Crystals that contain phosphorus: computed shear modulus, bulk modulus and density

This memo covers 9 crystals that contain phosphorus. For each one the table gives shear modulus, bulk modulus and density, as calculated with SevenNet-0 in SevenNet.

| crystal | structure | shear modulus (GPa) | bulk modulus (GPa) | density (g/cm³) |
|---|---|---|---|---|
| Mg2Ge2As3P | C2 | 16.04 | 51.66 | 3.8 |
| TaPO4 | Cmmm | 79.74 | 279.59 | 7.8 |
| GaP | zinc blende | 27.47 | 71.13 | 4.0 |
| FeCo2MoP2 | P-62m | 44.60 | 180.58 | 7.9 |
| AlGa2P3 | P3m1 | 28.54 | 74.87 | 3.4 |
| In8As5P3 | Pm | 20.16 | 46.68 | 5.1 |
| Cs3KP2O6F2 | Pmn2_1 | 9.58 | 21.27 | 3.6 |
| Al3PN2 | Imm2 | 59.58 | 127.28 | 2.9 |
| Al3AsP2 | Imm2 | 35.30 | 85.45 | 2.8 |

Knowing the density of a crystal here tells you little about its bulk modulus.